### Crystals of space group P6_3mc: calculated formation energy, volume per atom and density

Below, 9 crystals of space group P6_3mc are listed together with their formation energy, volume per atom and density, which were obtained from PBE+D3(BJ) calculations in GPAW 26.7.0.

\begin{tabular}{lrrr}
\hline
crystal & formation energy (eV/atom) & volume per atom (Å³) & density (g/cm³) \\
\hline
VBiC2 & 0.933 & 16.6 & 7.10 \\
AlGaBAs3 & 0.166 & 17.8 & 5.16 \\
VPBr & -0.427 & 18.2 & 4.93 \\
GaInBAs3 & 0.240 & 18.6 & 6.26 \\
ReTeS & -0.116 & 19.7 & 9.73 \\
TaSe2 & -0.815 & 21.0 & 8.94 \\
GaInSeS & -0.552 & 25.3 & 4.86 \\
HgCdSe2 & -0.368 & 29.0 & 6.74 \\
HfTe2 & -0.807 & 29.0 & 8.27 \\
\hline
\end{tabular}

A tendency is seen for the volume per atom to fall as the formation energy rises: a higher formation energy mostly goes with a smaller volume per atom. Against the trend, a higher formation energy is found for HgCdSe2 than for TaSe2 (−0.368 eV/atom and −0.815 eV/atom), whereas the volume per atom of HgCdSe2 is larger: 29.0 Å³, compared with 21.0 Å³. For VBiC2 a formation energy of 0.933 eV/atom was obtained, the highest in the set, and for TaSe2 one of −0.815 eV/atom, the lowest. For TaSe2 and HfTe2, the formation energies of −0.815 eV/atom and −0.807 eV/atom are close, whereas the volumes per atom, 21.0 Å³ and 29.0 Å³, are not. Averaged over the 3 crystals that contain selenium, the formation energy is −0.578 eV/atom, while the remaining crystals average −0.002 eV/atom.